Calculated volume per atom and density of states near the Fermi level of crystals that contain platinum

Calculations with r2SCAN+rVV10 in the unnamed code gave the volume per atom and density of states near the Fermi level of the 17 crystals that contain platinum in this table.

```
crystal      structure  volume per atom (Å³)  DOS within 0.2 eV of the Fermi level (states/eV per atom)
Pt2Si            P-62m                 14.42                                                       0.18
PtMoTe4          P-6m2                 25.91                                                       0.43
Al3Pt         P6_3/mmc                 15.67                                                       0.39
ThPtPb           P-62m                 24.26                                                       0.53
Fe2CoPt           Immm                 12.56                                                       0.60
NiPtSiGe        P2_1/m                 14.12                                                       0.34
LiPt8           I4/mmm                 14.65                                                       0.88
Co3PtSi4            R3                 11.40                                                       0.41
PtRu5            P-6m2                 13.70                                                       0.88
NbPtSe2S2         C2/m                 21.56                                                       0.53
PtGe       zinc blende                 21.31                                                       0.41
Al4Pt3Ir            R3                 14.29                                                       0.43
CoPtSi2         Pmc2_1                 13.09                                                       0.19
PtRu2            P-62m                 13.95                                                       1.16
Ni3Pt       Cu3Au type                 11.75                                                       1.22
ZnPt         CsCl type                 13.96                                                       0.43
Al3Pt       Cu3Au type                 14.73                                                       0.42
```

The volume per atom gives no clear guide to the density of states near the Fermi level here. Averaged over the 4 crystals that contain silicon, the density of states near the Fermi level is 0.28 states/eV per atom, against 0.64 states/eV per atom for the others. Ni3Pt has the highest density of states near the Fermi level in the table, 1.22 states/eV per atom. Pt2Si has the lowest density of states near the Fermi level, 0.18 states/eV per atom. PtRu5 and ZnPt nearly match in volume per atom (13.70 Å³, 13.96 Å³). In density of states near the Fermi level they clearly do not (0.88 states/eV per atom, 0.43 states/eV per atom).